Runs in GPAW with PBE gave the densities of states at the Fermi level of the 10 crystals that contain hafnium listed in the table. Mean atomic masses were taken from the formulas, not from the calculations.

```
crystal	DOS at the Fermi level (states/eV per atom)	mean atomic mass (u)
ZrHfCu2 (Pmma)	0.900	99.2
HfCoPtSi2 (I-4m2)	0.571	97.7
HfRuN2 (P-3m1)	0.719	76.9
HfSiN2 (P-6m2)	0.100	58.6
Hf3NbC4 (Pm-3m)	0.207	84.6
HfAlW (P-6m2)	0.425	129.8
HfNbPb2O6 (P4mm)	0.539	78.2
HfCoPdSi2 (I-4m2)	0.616	80.0
HfTiTe4 (P-4m2)	0.147	122.8
HfTiN2 (Pmmn)	0.299	63.6
```

Across these crystals, the mean atomic mass showed no clear dependence on the density of states at the Fermi level. At the top of the range for density of states at the Fermi level stood ZrHfCu2 with 0.900 states/eV per atom, and at the bottom stood HfSiN2 with 0.100 states/eV per atom.